This update covers 11 crystals of space group R3m, with the bulk modulus and Debye temperature of each calculated with PBEsol in the unnamed code.

\begin{tabular}{lrr}
\hline
crystal & bulk modulus (GPa) & elastic Debye temperature (K) \\
\hline
Sc3GaInN5 & 207.78 & 648.36 \\
Al2AsP & 79.19 & 442.62 \\
ZrVC & 166.89 & 433.80 \\
Be3CdSeS3 & 78.14 & 420.68 \\
ZrTiSnPbO6 & 130.72 & 346.11 \\
ZrNbC & 170.93 & 334.49 \\
Zn3Hg2SeS4 & 66.35 & 234.62 \\
GaCdSbSe & 51.30 & 223.03 \\
Mg2ZnCd2Te5 & 40.23 & 175.34 \\
Cd2PCl & 32.98 & 160.66 \\
Hg5TeSeS3 & 52.78 & 148.97 \\
\hline
\end{tabular}

Where the bulk modulus is higher, the Debye temperature is usually higher too. Compare ZrNbC with Al2AsP. The bulk modulus is higher for ZrNbC (170.93 GPa against 79.19 GPa), but the Debye temperature of ZrNbC is lower (334.49 K against 442.62 K).